A table of maximum shift of a host atom, maximum gap near the Fermi level, defect formation energy and outward shift of the neighbours for zinc vacancies

The table below collects the maximum shift of a host atom, maximum gap near the Fermi level, defect formation energy and outward shift of the neighbours of 10 zinc vacancies, all of them calculated with PBEsol in VASP.

```
crystal,crystal structure,defect,max. shift of a host atom (Å),max. gap near the Fermi level (eV),defect formation energy (eV),mean outward shift of neighbours (Å)
K4ZnAsP,R3m,"Zn vacancy, cell of 27 atoms",1.8,0.75,1.59,-0.996
Zn5Te3Se2,R3m,"Zn vacancy (site 1 of 5), cell of 29 atoms",0.3,1.03,2.53,-0.081
Zn3Te2Se,P3m1,"Zn vacancy (site 4 of 6), cell of 35 atoms",0.3,0.46,1.91,-0.236
MgZn4O5,Cm,"Zn vacancy (site 1 of 4), cell of 29 atoms",0.2,1.31,5.67,0.202
MgZn4SeS4,R3m,"Zn vacancy (site 1 of 4), cell of 29 atoms",0.2,1.59,3.36,-0.169
CaZn2P2,C2/m,"Zn vacancy, +1.5% biaxial strain in the (10-10) plane, cell of 29 atoms",0.2,0.64,2.17,0.009
ZnN2O6,Pa-3,"Zn vacancy, cell of 35 atoms",0.1,3.21,5.40,0.122
Zn5SeS4,R3m,"Zn vacancy (site 5 of 5), cell of 29 atoms",0.1,1.73,3.92,-0.053
ZnS,R3m,"Zn vacancy (site 1 of 5), cell of 29 atoms",0.1,1.95,2.44,-0.079
ZnSe2,Pa-3,"Zn vacancy, cell of 23 atoms",0.1,0.65,1.83,-0.030
```

Comparing the maximum gap near the Fermi level with the defect formation energy, one finds that the two mostly rise together, a larger maximum gap near the Fermi level going with a higher defect formation energy in most of the table. Compare the Zn vacancy in ZnS and the Zn vacancy in MgZn4O5. Although the maximum gap near the Fermi level of the Zn vacancy in ZnS is larger (1.95 eV against 1.31 eV), its defect formation energy (2.44 eV) is lower than the 5.67 eV of the Zn vacancy in MgZn4O5.

Throughout, the defects carry no charge, and their energies are referred to the pure elements as the source and sink of atoms.